Calculated density and volume per atom of crystals that contain hydrogen

The table lists the density and volume per atom of 11 crystals that contain hydrogen. The values were calculated with PBE in the unnamed plane-wave code. The mean atomic mass depends only on the formula. The calculations do not affect it.

```
crystal             density (g/cm³)  mean atomic mass (u)  volume per atom (Å³)
OsH3 (Cu3Au type)              13.8                 48.31                  5.81
AlH (R-3m)                      2.5                 13.99                  9.48
ReBiH4 (F-43m)                 10.8                 66.54                 10.24
HfH3F (Pm-3m)                   6.4                 40.10                 10.38
PtH2 (CdI2 type)                9.7                 65.70                 11.29
BaH4 (R-3m)                     4.0                 28.27                 11.70
TlH (rock salt)                 8.9                102.69                 19.06
Cd2H (cubic Laves)              5.6                 75.28                 22.43
Tl3H2 (R-3m)                    8.8                123.03                 23.25
Sn3H (Fm-3m)                    6.4                 89.28                 23.29
La4H (Im-3m)                    6.5                111.33                 28.57
```

Crystals with a larger volume per atom mostly have a higher mean atomic mass as well. BaH4 goes against this tendency when set beside ReBiH4. Its volume per atom is larger (11.70 Å³ against 10.24 Å³). Its mean atomic mass is lower (28.27 u against 66.54 u). Among these crystals, the volume per atom is largest for La4H and smallest for OsH3. The values are 28.57 Å³ and 5.81 Å³. Measured volumes are usually slightly smaller than those from PBE. The calculated densities are thus slightly too low.